**Status of the change in volume per atom and substitution energy calculations for point defects in crystals that contain bismuth**

Below are the change in volume per atom and substitution energy for 12 point defects in crystals that contain bismuth. I obtained every value from PET-MAD-S 1.6 calculations run in UPET.

```
crystal     crystal structure                                                                defect  change in volume (%)  substitution energy (eV)
Ca4InBi                  P4mm                                            Sc-doped, cell of 24 atoms                 -2.22                     0.968
Cu2SnBi                 P-6m2                                            As-doped, cell of 32 atoms                 -1.01                     0.255
Bi                       R-3m                                            Sn-doped, cell of 32 atoms                 -0.60                     0.278
GaBiTeO6                 P312                                            Al-doped, cell of 54 atoms                 -0.53                    -3.052
Al3GaBiSb3               Pmm2                                            Si-doped, cell of 32 atoms                 -0.45                     0.982
Ga3BiAs2                   Cm                                            Al-doped, cell of 24 atoms                  0.01                    -0.113
K2NbBiO6                Fm-3m                                            Mo-doped, cell of 40 atoms                  0.28                     2.447
AlGaBi2                 P-4m2                                            Ge-doped, cell of 32 atoms                  0.45                     0.584
NaBi                   P4/mmm                                            Ge-doped, cell of 32 atoms                  0.62                     0.693
CsBi2             cubic Laves                                            Pb-doped, cell of 24 atoms                  0.76                     0.100
Mg3BiSb                  P3m1  In-doped, −0.8% biaxial strain in the (0001) plane, cell of 30 atoms                  0.87                     0.928
Bi2Se                I4_1/amd                                            Te-doped, cell of 24 atoms                  1.19                     0.239
```

Mo-doped K2NbBiO6 comes out with the highest substitution energy in the table, 2.447 eV, while the lowest substitution energy, -3.052 eV, belongs to Al-doped GaBiTeO6. The values of substitution energy do not follow the change in volume per atom in any obvious way. Among the crystals that contain gallium, 4 in all, the substitution energy averages -0.400 eV, against 0.739 eV for the others. The defect energies are for atoms exchanged with the pure elements, and all defects are neutral.